Formation energy, density and Fermi velocity calculated for crystals of three elements

For 10 crystals of three elements we calculated the formation energy, density and Fermi velocity with AM05, using VASP. The results are collected in the table below.

\begin{tabular}{lrrrr}
\hline
crystal & structure & formation energy (eV/atom) & density (g/cm³) & mean Fermi velocity (×10⁵ m/s) \\
\hline
TiPtSi2 & Pmmm & -0.6973 & 8.99 & 4.41 \\
NaHgCl2 & P4/mmm & -0.9674 & 4.86 & 6.80 \\
TiCo2Mo & Cmmm & -0.1338 & 8.73 & 3.36 \\
SrPbP & P-6m2 & -0.4245 & 6.31 & 6.44 \\
GaFe2Co & F-43m & -0.1868 & 8.95 & 2.48 \\
Nb2AlC & R-3m & -0.4411 & 6.37 & 4.13 \\
Mn2ZnNi & P4/mmm & 0.0901 & 7.92 & 2.90 \\
MnCoNi2 & F-43m & 0.1056 & 8.83 & 1.37 \\
FeNiSb & half-Heusler & 0.0392 & 8.24 & 1.70 \\
Co2WMo & Cmmm & 0.0037 & 13.16 & 4.80 \\
\hline
\end{tabular}

A higher Fermi velocity is, on the whole, accompanied by a lower formation energy. The comparison of SrPbP with TiPtSi2 runs counter to this trend. Although SrPbP has the higher Fermi velocity of the two (6.44 ×10⁵ m/s against 4.41 ×10⁵ m/s), its formation energy is higher (-0.4245 eV/atom against -0.6973 eV/atom). At 0.1056 eV/atom, the formation energy of MnCoNi2 is the highest in the set. The lowest value, -0.9674 eV/atom, belongs to NaHgCl2.